### Films with (010) faces, calculated electron affinity, ionisation energy and band gap

Calculated electron affinity, ionisation energy and band gap of 8 films with (010) faces (LDA, GPAW 26.7.0). Geometries come from a prior relaxation with PBEsol.

```
crystal       crystal structure                    film  electron affinity (eV)  ionisation energy (eV)  band gap (eV)
GeSnO4(010)                Cmmm                   9.8 Å                   6.599                   7.485           0.89
Ga3AsP2(010)                 Cm                   5.8 Å                   5.199                   5.496           0.30
SrSnS3(010)                Pnma                   5.8 Å                   4.878                   6.289           1.41
Sn2TeS(010)                  Cm                   6.4 Å                   4.234                   4.430           0.20
ZrHfO4(010)                   –  10 Å, O at the surface                   4.049                   7.395           3.35
Si5Ge(010)                 Imm2         5.8 Å, H-capped                   3.460                   4.842           1.38
AgBiO2(010)                C2/m                   3.5 Å                   3.290                   5.140           1.85
NaHO(010)                P2_1/m                   6.7 Å                   1.754                   4.397           2.64
```

On the whole, the electron affinity is larger where the ionisation energy is higher. ZrHfO4(010) is an exception: its ionisation energy is higher than that of Ga3AsP2(010) (7.395 eV against 5.496 eV), yet its electron affinity is smaller (4.049 eV against 5.199 eV). AgBiO2(010) and Sn2TeS(010) also depart from the tendency: the ionisation energy of AgBiO2(010) is higher (5.140 eV against 4.430 eV), but its electron affinity is smaller (3.290 eV against 4.234 eV). GeSnO4(010) has the highest ionisation energy (7.485 eV), NaHO(010) the lowest ionisation energy (4.397 eV).